Below are formation energy and maximum atomic spin moment of 10 crystals of space group P-3m1. We calculated them with VASP 6.6.1 at the PBE level. The mean atomic mass follows directly from each formula.

| crystal | formation energy (eV/atom) | max. spin moment of an atom (μB) | mean atomic mass (u) |
|---|---|---|---|
| GdScO3 | −3.37 | 6.8 | 50.04 |
| Cs4PtRuF12 | −2.27 | 1.5 | 58.65 |
| Sc2Ti5Ni21 | −0.46 | 0.0 | 55.78 |
| SrNi6B4 | −0.28 | 0.0 | 43.91 |
| Li2CoSn | −0.09 | 0.7 | 47.88 |
| Co2NiPt3 | 0.05 | 2.0 | 126.97 |
| ZrCr4Mo | 0.06 | 0.0 | 65.86 |
| Ga3Ni9Mo2 | 0.14 | 0.0 | 66.38 |
| ScMnCr4 | 0.19 | 2.8 | 51.31 |
| In2Co3 | 0.21 | 1.8 | 81.29 |

Averaged over the 3 crystals that contain scandium, the maximum atomic spin moment is 3.2 μB. For the rest it is 0.9 μB. The mean atomic mass does not follow the maximum atomic spin moment in any obvious way.